This entry lists 10 point defects in crystals that contain strontium together with their change in volume per atom and distance to the site's neighbours, which I obtained from PET-OMat-S calculations in UPET.

```
crystal     crystal structure                      defect  change in volume (%)  mean distance to neighbours (Å)
SrPd2As2               I4/mmm                      25% Ag                 2.280                             2.66
SrNbRu2Si2               P4mm                    12.5% Bi                 1.885                             2.89
Sr2HfSnO6                I4/m  Pb-doped, cell of 40 atoms                 1.295                             2.16
SrCd                CsCl type                    12.5% Zr                -5.692                             3.13
SrAu5                  P6/mmm                    16.7% Cs                 1.697                             3.66
SrEuMg4Sb4               P2/m                    12.5% Ge                -2.068                             2.73
Sr2HfTiO6                I4/m  Ta-doped, cell of 40 atoms                -0.561                             2.01
Sr2LaFeO6                 R-3   K-doped, cell of 30 atoms                 0.265                             2.86
SrNi4O8                  R-3m                    6.25% Co                -0.658                             1.90
BaSrTi2O6                  Cm                     4.17% N                 0.188                             1.90
```

Averaged over the 5 crystals that contain oxygen, the distance to the site's neighbours is 2.17 Å. For the rest it is 3.01 Å. There is no clear tendency linking the distance to the site's neighbours to the change in volume per atom among these crystals.